### Crystals of two elements: maximum zone-centre phonon frequency without LO shift, mean nearest-neighbour distance, minimum optical phonon frequency and formation energy

Using PBEsol in SIESTA 5.4.2, the maximum zone-centre phonon frequency without LO shift, mean nearest-neighbour distance, minimum optical phonon frequency and formation energy were calculated for 6 crystals of two elements, and the results are tabulated below.

| crystal | structure | max. phonon at Γ, no LO shift (cm⁻¹) | mean nearest-neighbour distance (Å) | min. optical phonon at Γ (cm⁻¹) | formation energy (eV/atom) |
|---|---|---|---|---|---|
| LiGa | Fd-3m | 381.2 | 2.6783 | 185.2 | -0.355 |
| CdTe | wurtzite | 155.3 | 2.8245 | 25.5 | -0.307 |
| Cu3Rh | Cmmm | 288.8 | 2.5567 | 95.3 | 0.058 |
| Cd3Sb2 | Pn-3m | 146.7 | 2.8831 | -61.9 | 0.277 |
| CuW | P4/nmm | 228.5 | 2.5710 | 85.5 | 0.364 |
| NiCu2 | fluorite | 288.8 | 2.3336 | 205.6 | 0.611 |

Of all the entries, NiCu2 has the highest minimum optical phonon frequency, at 205.6 cm⁻¹. The lowest minimum optical phonon frequency, -61.9 cm⁻¹, is found for Cd3Sb2. As a tendency, a higher maximum zone-centre phonon frequency without LO shift goes with a higher minimum optical phonon frequency. For LiGa and NiCu2 the order is different: LiGa has the higher maximum zone-centre phonon frequency without LO shift (381.2 cm⁻¹ versus 288.8 cm⁻¹), while its minimum optical phonon frequency (185.2 cm⁻¹) is lower than that of NiCu2 (205.6 cm⁻¹). Phonon frequencies listed as negative are imaginary. Where they occur, the structure is not stable in this form.